Mean nearest-neighbour distance, density and formation energy for crystals that contain vanadium

We calculated the mean nearest-neighbour distance, density and formation energy of 13 crystals that contain vanadium. The method was PBE, and the program was VASP. The results are in the table. No calculation was needed for the mean atomic mass. The formula fixed it.

| crystal | mean nearest-neighbour distance (Å) | mean atomic mass (u) | density (g/cm³) | formation energy (eV/atom) |
|---|---|---|---|---|
| VRe2Sn (Ama2) | 2.607 | 136 | 13.974 | 0.2502 |
| Zr2VIr3Si3 (Amm2) | 2.523 | 99 | 10.654 | -0.9402 |
| Ta4NbVC2N4 (P3m1) | 2.204 | 79 | 12.139 | -0.8475 |
| Nb3V3Mn2 (R3m) | 2.603 | 68 | 7.802 | -0.0541 |
| VNiRu2Si2 (Pmc2_1) | 2.447 | 61 | 8.025 | -0.4774 |
| V2GaP (P6_3/mmc) | 2.385 | 51 | 5.681 | -0.4112 |
| Hf2TiVO8 (Pm) | 1.876 | 49 | 4.349 | -3.0581 |
| TiNbV2Si8 (Pmm2) | 2.492 | 39 | 4.643 | -0.3834 |
| NbV2BC2 (P3m1) | 2.133 | 38 | 6.310 | -0.4658 |
| VCo4Si10 (I4/mmm) | 2.330 | 38 | 4.695 | -0.3827 |
| V2CoNiSi8 (C2/m) | 2.336 | 37 | 4.358 | -0.2510 |
| V3RuO6 (R3m) | 1.760 | 35 | 2.847 | -1.6833 |
| V2O5 (Pbam) | 1.703 | 26 | 2.946 | -2.2733 |

A larger mean nearest-neighbour distance generally went with a higher formation energy. This was a tendency, not a strict rule. Compare Zr2VIr3Si3 with VCo4Si10. The mean nearest-neighbour distance of Zr2VIr3Si3 was 2.523 Å, that of VCo4Si10 was 2.330 Å. The formation energy came to -0.9402 eV/atom and -0.3827 eV/atom. So the formation energy of Zr2VIr3Si3 was lower, against the tendency. Among the crystals that contain oxygen, 3 in all, the formation energy averaged -2.3382 eV/atom. The remaining crystals averaged -0.3963 eV/atom.